## Films that contain gallium: minimum direct gap, electron affinity and ionisation energy

Here we compare 11 films that contain gallium by their minimum direct gap, electron affinity and ionisation energy. Every value comes from an HSE06@PBE calculation in GPAW. We take the structures as relaxed with r2SCAN and do not relax them again.

```json
[
  {"crystal": "GaAlN2(100)", "crystal structure": "Pca2_1", "film": "5.4 Å", "minimum direct gap (eV)": 3.60, "electron affinity (eV)": 3.08, "ionisation energy (eV)": 6.488},
  {"crystal": "Al4GaAs5(010)", "crystal structure": "Cm", "film": "4.0 Å", "minimum direct gap (eV)": 2.76, "electron affinity (eV)": 3.43, "ionisation energy (eV)": 6.012},
  {"crystal": "AlGa5N6(10-10)", "crystal structure": "P31m", "film": "4.8 Å", "minimum direct gap (eV)": 2.57, "electron affinity (eV)": 3.81, "ionisation energy (eV)": 6.378},
  {"crystal": "AlGa4As5(11-20)", "crystal structure": "R3m", "film": "4.0 Å", "minimum direct gap (eV)": 2.50, "electron affinity (eV)": 3.38, "ionisation energy (eV)": 5.704},
  {"crystal": "Ga5P4N(100)", "crystal structure": "Imm2", "film": "7.4 Å", "minimum direct gap (eV)": 2.36, "electron affinity (eV)": 3.71, "ionisation energy (eV)": 6.059},
  {"crystal": "AlGaAsP(010)", "crystal structure": "Cm", "film": "11.8 Å", "minimum direct gap (eV)": 2.31, "electron affinity (eV)": 3.96, "ionisation energy (eV)": 5.715},
  {"crystal": "GaAgO2(11-20)", "crystal structure": "R-3m", "film": "7.5 Å", "minimum direct gap (eV)": 1.92, "electron affinity (eV)": 4.27, "ionisation energy (eV)": 6.197},
  {"crystal": "Al2GaSbAs2(100)", "crystal structure": "I-4m2", "film": "4.2 Å", "minimum direct gap (eV)": 1.88, "electron affinity (eV)": 3.56, "ionisation energy (eV)": 5.437},
  {"crystal": "Ga6SbAs5(10-10)", "crystal structure": "P31m", "film": "6.1 Å", "minimum direct gap (eV)": 1.74, "electron affinity (eV)": 4.24, "ionisation energy (eV)": 5.533},
  {"crystal": "Al5GaSb6(010)", "crystal structure": "Cm", "film": "19.8 Å", "minimum direct gap (eV)": 1.58, "electron affinity (eV)": 3.82, "ionisation energy (eV)": 5.049},
  {"crystal": "Ga6Sb2AsP3(100)", "crystal structure": "C2", "film": "18.4 Å", "minimum direct gap (eV)": 1.31, "electron affinity (eV)": 3.87, "ionisation energy (eV)": 5.183}
]
```

Sort the crystals by electron affinity, and their minimum direct gaps mostly run the other way. With an electron affinity of 4.27 eV, GaAgO2(11-20) outranks Al5GaSb6(010) at 3.82 eV. Its minimum direct gap, however, comes out larger: 1.92 eV for GaAgO2(11-20) against 1.58 eV for Al5GaSb6(010). A further counterexample comes from AlGa5N6(10-10) and Al2GaSbAs2(100). AlGa5N6(10-10) carries the larger electron affinity (3.81 eV against 3.56 eV), and still its minimum direct gap comes out larger, at 2.57 eV compared with 1.88 eV for Al2GaSbAs2(100). Between GaAlN2(100), at 3.08 eV, and GaAgO2(11-20), at 4.27 eV, lie the electron affinities of all the other crystals. On average, the electron affinity comes to 3.58 eV for the 7 crystals that contain aluminium and to 4.02 eV for the rest. With an electron affinity of 3.81 eV against 3.82 eV, AlGa5N6(10-10) and Al5GaSb6(010) look alike, yet their minimum direct gaps differ clearly: 2.57 eV for AlGa5N6(10-10), 1.58 eV for Al5GaSb6(010).